Here are 16 crystals of space group I4/mmm that contain selenium with their density and elastic constant C12. Every value was computed with PET-OMat-S, and the runs were done in UPET.

```json
[
  {"crystal": "K6SeS2", "density (g/cm³)": 1.93, "C12 (GPa)": 12.9},
  {"crystal": "Li6SeS2", "density (g/cm³)": 2.10, "C12 (GPa)": 17.7},
  {"crystal": "Na6SeS2", "density (g/cm³)": 2.10, "C12 (GPa)": 14.4},
  {"crystal": "BaLi2Se2", "density (g/cm³)": 4.38, "C12 (GPa)": 10.7},
  {"crystal": "BaCu2Se2", "density (g/cm³)": 6.41, "C12 (GPa)": 25.4},
  {"crystal": "Cd4SnSe5", "density (g/cm³)": 6.53, "C12 (GPa)": 41.5},
  {"crystal": "Cd6SnSe7", "density (g/cm³)": 6.58, "C12 (GPa)": 41.9},
  {"crystal": "BaAg2Se2", "density (g/cm³)": 6.63, "C12 (GPa)": 25.2},
  {"crystal": "MgPb2Te2Se", "density (g/cm³)": 6.73, "C12 (GPa)": 33.7},
  {"crystal": "SnPb2SeS2", "density (g/cm³)": 6.85, "C12 (GPa)": 51.9},
  {"crystal": "ZnPb2Te2Se", "density (g/cm³)": 7.06, "C12 (GPa)": 26.6},
  {"crystal": "CdPb2Te2Se", "density (g/cm³)": 7.36, "C12 (GPa)": 31.3},
  {"crystal": "SnPb4Se5", "density (g/cm³)": 7.53, "C12 (GPa)": 46.2},
  {"crystal": "HgPb2Te2Se", "density (g/cm³)": 8.03, "C12 (GPa)": 27.8},
  {"crystal": "HgPb4Se5", "density (g/cm³)": 8.15, "C12 (GPa)": 39.8},
  {"crystal": "Bi2SeO2", "density (g/cm³)": 9.22, "C12 (GPa)": 81.4}
]
```

The highest density belongs to Bi2SeO2 and the lowest density to K6SeS2, with 9.22 g/cm³ and 1.93 g/cm³ respectively. Sorting the table by density shows that the elastic constant C12 mostly increases along with it, in the sense that a higher density tends to go with a higher elastic constant C12. An exception to this trend shows up with ZnPb2Te2Se and Cd4SnSe5. Although ZnPb2Te2Se has the higher density of the two (7.06 g/cm³ against 6.53 g/cm³), its elastic constant C12 is lower, at 26.6 GPa against 41.5 GPa.